The table below lists the defect formation energy and maximum shift of a host atom of 14 gallium vacancies, all calculated with PBEsol in GPAW 26.7.0.

| crystal | crystal structure | defect | defect formation energy (eV) | max. shift of a host atom (Å) |
|---|---|---|---|---|
| NaGa4 | I4/mmm | Ga vacancy (4-fold site), cell of 24 atoms | 1.0 | 0.071 |
| YGa3 | P6_3/mmc | Ga vacancy, cell of 23 atoms | 1.4 | 0.094 |
| Hf6Ga2Fe | P-62m | Ga vacancy, cell of 26 atoms | 3.2 | 0.201 |
| GaAlP2 | R3m | Ga vacancy, cell of 27 atoms | 4.6 | 0.203 |
| AlGa2As3 | Imm2 | Ga vacancy, cell of 29 atoms | 3.5 | 0.313 |
| GaInAs2 | P-4m2 | Ga vacancy, cell of 31 atoms | 3.3 | 0.316 |
| Al3GaBiAs3 | R3m | Ga vacancy, cell of 31 atoms | 2.7 | 0.351 |
| Ga5InAs6 | Pmm2 | Ga vacancy (site 1 of 3), cell of 23 atoms | 3.2 | 0.369 |
| KGa3 | I-4m2 | Ga vacancy (4-fold site), cell of 23 atoms | 1.0 | 0.567 |
| GaAlAs2 | P2/m | Ga vacancy, cell of 31 atoms | 2.3 | 0.677 |
| Ga13C2 | R-3m | Ga vacancy (next to 6 Ga), cell of 29 atoms | 1.8 | 0.727 |
| GaSe | – | Ga vacancy, sheet, cell of 31 atoms | 1.4 | 0.849 |
| Ga2BiSe4 | P4/nnc | Ga vacancy (site 1 of 2), cell of 27 atoms | 3.9 | 1.040 |
| Ga8Se5S3 | – | Ga vacancy (site 1 of 8), sheet, cell of 31 atoms | 2.6 | 1.360 |

The 4 crystals that contain aluminium have a mean defect formation energy of 3.3 eV, against 2.3 eV for the others. Sorting by defect formation energy does not bring the maximum shift of a host atom into any recognisable order here.